## Crystals of space group P-3m1: shear modulus and longitudinal speed of sound

The table covers 12 crystals of space group P-3m1. Their shear modulus and longitudinal speed of sound were obtained from calculations with SevenNet-0+D3(BJ) in SevenNet.

```
crystal       shear modulus (GPa)  longitudinal speed of sound (km/s)
K3NaTe2O8                      13                                3.70
K3NaSe2O8                      19                                4.34
K3NaS2O8                       21                                4.90
BaMgAg2P2O8                    34                                5.15
Rb2BaMgP2O8                    35                                5.24
GaInCu2O4                      30                                5.37
Ga2InBiO6                      54                                5.61
BaSr2MgGe2O8                   53                                5.68
LuGa2InO6                      68                                5.96
ScIn3O6                        48                                6.04
K2BaMgP2O8                     45                                6.05
YGa2InO6                       63                                6.45
```

LuGa2InO6 has the highest shear modulus in the table (68 GPa), and K3NaTe2O8 has the lowest shear modulus (13 GPa). Where the shear modulus is higher, the longitudinal speed of sound is usually higher too. Compare Ga2InBiO6 and K2BaMgP2O8: shear modulus 54 GPa and 45 GPa, longitudinal speed of sound 5.61 km/s and 6.05 km/s. Despite the higher shear modulus, Ga2InBiO6 has the lower longitudinal speed of sound. Crystals that contain sodium, 3 in total, average 18 GPa in shear modulus. The remaining crystals average 48 GPa.